Calculated work function and mean nearest-neighbour distance are given for 13 sheets that contain niobium. The calculations were done with PBE+D3(BJ) in VASP.

```
crystal                         form  work function (eV)  mean nearest-neighbour distance (Å)
Nb3Br8                      3 layers                 4.4                               2.6215
NbFeTe3                 single layer                 4.7                               2.6639
HfNbSe4                     3 layers                 5.0                               2.6182
NbS2     parallel, S over a deeper S                 5.4                               2.4687
HfNbS4                      3 layers                 5.4                               2.4859
NbWSe4                      2 layers                 5.4                               2.5688
Nb2CS2                  single layer                 5.6                               2.3290
NbSe2                       5 layers                 5.6                               2.5959
NbSeS                       4 layers                 5.6                               2.5118
NbWSeS3                     2 layers                 5.9                               2.4390
NbWS4                       3 layers                 5.9                               2.4181
NbMoS4                      2 layers                 6.0                               2.4169
NbO2                        2 layers                 7.1                               2.0764
```

- In most cases, a larger work function goes with a smaller mean nearest-neighbour distance. Exceptions may occur.
- One exception is NbSe2 compared with NbS2: NbSe2 has the larger work function of the two (5.6 eV against 5.4 eV), yet its mean nearest-neighbour distance is larger (2.5959 Å against 2.4687 Å).
- The same kind of deviation is also seen when NbWSeS3 is compared with Nb2CS2. A larger work function is computed for NbWSeS3 (5.9 eV against 5.6 eV). Even so, a larger mean nearest-neighbour distance is computed for NbWSeS3 (2.4390 Å) than for Nb2CS2 (2.3290 Å).